Work function and density of states near the Fermi level were calculated for 8 films with (110) faces with LDA in GPAW and are collected below. Structures relaxed beforehand with PBEsol.

```
crystal,crystal structure,film,work function (eV),DOS within 0.2 eV of the Fermi level (states/eV per atom)
Li2GaPd(110),F-43m,10.6 Å,3.927,0.349
TaNbMo2(110),Heusler,9.0 Å,4.748,0.928
TiMo6(110),C2/m,8.6 Å,4.564,0.905
AuSn(110),–,"15 Å, Sn at the surface",4.531,0.434
HfC(110),rock salt,13.0 Å,3.925,0.319
NaLi4Ag2Pb(110),–,"9 Å, Na at the surface",2.901,0.389
Li2AgPb(110),F-43m,4.7 Å,4.012,0.448
Co2C(110),Pnnm,12.2 Å,4.054,1.159
```

Range of work function: from 2.901 eV for NaLi4Ag2Pb(110) to 4.748 eV for TaNbMo2(110). Where the density of states near the Fermi level is higher, the work function is mostly larger too. Exception: Co2C(110) has the higher density of states near the Fermi level (1.159 states/eV per atom vs 0.905 states/eV per atom for TiMo6(110)), but its work function is smaller (4.054 eV vs 4.564 eV). 3 crystals contain lithium. Their mean work function is 3.613 eV, against 4.364 eV for the rest.